**Maximum atomic spin moment and maximum gap near the Fermi level calculated for point defects in crystals that contain oxygen**

The table below lists the maximum atomic spin moment and maximum gap near the Fermi level of 11 point defects in crystals that contain oxygen, all calculated with BLYP in SIESTA 5.4.2. All structures used here had first been relaxed with PBEsol.

```
crystal     crystal structure                                                     defect  max. spin moment of an atom (μB)  max. gap near the Fermi level (eV)
LiTi2InO6                  R3                 Ti vacancy (site 1 of 2), cell of 39 atoms                             0.655                                2.51
MnSnO4                   P2/m                  O vacancy (3-fold site), cell of 23 atoms                             2.856                                0.29
BaMnO3               P6_3/mmc                               Mn vacancy, cell of 39 atoms                             2.515                                0.50
Mg2SiO4                spinel                                 Al-doped, cell of 28 atoms                             0.136                                5.01
MgZn2O3                  P3m1                                 Mn-doped, cell of 36 atoms                             4.380                                0.61
Si2N2O                 Cmc2_1                                 Sb-doped, cell of 30 atoms                             0.303                                2.39
AlPO4                     I-4                                 Sn-doped, cell of 30 atoms                             0.352                                3.26
MgCoGeO4                 Imma  O vacancy (next to 1 Co, 1 Ge and 2 Mg), cell of 27 atoms                             2.532                                0.23
Li2TiSiO5              P4/nmm                        Li-on-Ti antisite, cell of 36 atoms                             1.233                                3.04
Ba3HfTi2O9               Cmm2                                  P-doped, cell of 30 atoms                             0.558                                1.18
HfSi2GeO8                 I-4                 Si vacancy (site 1 of 2), cell of 23 atoms                             0.693                                2.58
```

On the whole, the maximum gap near the Fermi level was smaller where the maximum atomic spin moment was larger, although the tendency was not strict. Against this tendency, the Li-on-Ti antisite in Li2TiSiO5 had a larger maximum atomic spin moment than Sb-doped Si2N2O (1.233 μB against 0.303 μB) but a maximum gap near the Fermi level that was larger (3.04 eV against 2.39 eV). Likewise, the O vacancy in MgCoGeO4 had a maximum gap near the Fermi level of 0.23 eV while Mn-doped MgZn2O3 had one of 0.61 eV, which was larger, even though Mn-doped MgZn2O3 had the larger maximum atomic spin moment (4.380 μB against 2.532 μB).